Point defects in crystals that contain tin and their calculated gap between filled and empty levels and maximum atomic spin moment

For 7 point defects in crystals that contain tin, the following table gives the gap between filled and empty levels and maximum atomic spin moment as calculated with HSE06@PBE in GPAW 26.7.0. A relaxation with PBEsol provides the crystal structures used here.

```
crystal	crystal structure	defect	gap between filled and empty levels (eV)	max. spin moment of an atom (μB)
Rb2SnCl6	Fm-3m	Cl-on-Sn antisite, cell of 36 atoms	1.389	0.18
Si2SnO6	C2	Sb-doped, cell of 36 atoms	1.741	0.20
Sn3N4	P6_3/m	C-doped, cell of 28 atoms	1.358	0.24
MgCdSn2O6	R3	16.7% N	1.569	0.27
SnO2	P4_2/mnm	F interstitial, cell of 25 atoms	1.842	0.28
SnSe2O6	P2_1/c	8.33% N	2.564	0.30
SnSiO4	C222_1	N-doped, cell of 24 atoms	3.121	0.30
```

Where the gap between filled and empty levels is larger, the maximum atomic spin moment is mostly larger too. The Cl-on-Sn antisite in Rb2SnCl6 and C-doped Sn3N4 go against this tendency: the Cl-on-Sn antisite in Rb2SnCl6 has the larger gap between filled and empty levels (1.389 eV against 1.358 eV), yet its maximum atomic spin moment is smaller (0.18 μB against 0.24 μB). The gap between filled and empty levels is largest for N-doped SnSiO4, at 3.121 eV, and smallest for C-doped Sn3N4, at 1.358 eV.